Crystals with the fcc structure compared by lattice parameter a, Grüneisen parameter and elastic constant C11

For 13 crystals with the fcc structure, the lattice parameter a, Grüneisen parameter and elastic constant C11 were calculated with PET-OMAD-S, using UPET, and the results are collected in the following table.

| crystal | a (Å) | Grüneisen parameter at 300 K | C11 (GPa) |
|---|---|---|---|
| Mn | 3.461 | 2.914 | 319 |
| Cu | 3.564 | 2.082 | 185 |
| Ru | 3.768 | 2.472 | 545 |
| Rh | 3.778 | 2.365 | 473 |
| Tc | 3.833 | 1.898 | 349 |
| Pd | 3.874 | 2.966 | 220 |
| Ag | 4.050 | 2.369 | 148 |
| Au | 4.077 | 3.353 | 177 |
| Pb | 4.935 | 2.692 | 44 |
| Y | 4.975 | 1.015 | 57 |
| Ca | 5.451 | 1.117 | 22 |
| Sr | 5.924 | 1.046 | 15 |
| Ba | 6.166 | 0.623 | 9 |

In general, the elastic constant C11 decreases as the lattice parameter a increases, although the correspondence is not strict. One departure concerns Tc and Cu. With a lattice parameter a of 3.833 Å, Tc exceeds Cu (3.564 Å), while its elastic constant C11, at 349 GPa, is higher than that of Cu, at 185 GPa.

Another such case is that of Ru and Mn. The lattice parameter a of Ru, 3.768 Å, is larger than that of Mn, 3.461 Å, whereas the elastic constant C11 of Ru (545 GPa) is higher than that of Mn (319 GPa). At the extremes of the table are Ru, whose elastic constant C11 of 545 GPa is the highest elastic constant C11 listed, and Ba, whose elastic constant C11 of 9 GPa is the lowest elastic constant C11.